We calculated the net spin moments per atom of 17 crystals that contain aluminium. The calculations used LDA and were run in GPAW. All structures come from an earlier relaxation with r2SCAN. Unlike the other columns, the mean atomic mass was not calculated. It is taken from the formula.

```json
[
  {"crystal": "Mn6AlNi (Pm-3)", "mean atomic mass (u)": 51.9, "net moment per atom (μB)": 1.819},
  {"crystal": "MnAlSbS (R3m)", "mean atomic mass (u)": 58.9, "net moment per atom (μB)": 1.241},
  {"crystal": "Mn3AlC (Pm-3m)", "mean atomic mass (u)": 40.8, "net moment per atom (μB)": 0.925},
  {"crystal": "AlFeBi2O6 (R3)", "mean atomic mass (u)": 59.7, "net moment per atom (μB)": 0.500},
  {"crystal": "Al7Co5Pt2 (P2/m)", "mean atomic mass (u)": 62.4, "net moment per atom (μB)": 0.145},
  {"crystal": "TiAl3Co3W (R-3m)", "mean atomic mass (u)": 61.2, "net moment per atom (μB)": 0.102},
  {"crystal": "Al7Co3Ni2Pt2 (P2/m)", "mean atomic mass (u)": 62.4, "net moment per atom (μB)": 0.098},
  {"crystal": "Al2Ni2Cu3Pt3 (Pm)", "mean atomic mass (u)": 94.7, "net moment per atom (μB)": 0.062},
  {"crystal": "La3TiAl2O9 (Cmmm)", "mean atomic mass (u)": 44.2, "net moment per atom (μB)": 0.058},
  {"crystal": "Al4Co2Pt (Cm)", "mean atomic mass (u)": 60.1, "net moment per atom (μB)": 0.050},
  {"crystal": "Mn2AlB2 (Cmmm)", "mean atomic mass (u)": 31.7, "net moment per atom (μB)": 0.045},
  {"crystal": "Al4Co2Ni (Cm)", "mean atomic mass (u)": 40.6, "net moment per atom (μB)": 0.034},
  {"crystal": "Al8FeRuOs2 (Pm)", "mean atomic mass (u)": 62.8, "net moment per atom (μB)": 0.033},
  {"crystal": "AlNiCu3 (Cm)", "mean atomic mass (u)": 55.3, "net moment per atom (μB)": 0.000},
  {"crystal": "V2AlO4 (spinel)", "mean atomic mass (u)": 27.6, "net moment per atom (μB)": 0.000},
  {"crystal": "V2AlB2 (Cmmm)", "mean atomic mass (u)": 30.1, "net moment per atom (μB)": 0.000},
  {"crystal": "TiAlAg2 (P4/mmm)", "mean atomic mass (u)": 72.6, "net moment per atom (μB)": 0.000}
]
```

The mean net spin moment per atom is 1.008 μB for the 4 crystals that contain manganese, and 0.083 μB for the others. No clear link between the net spin moment per atom and the mean atomic mass appears in these results.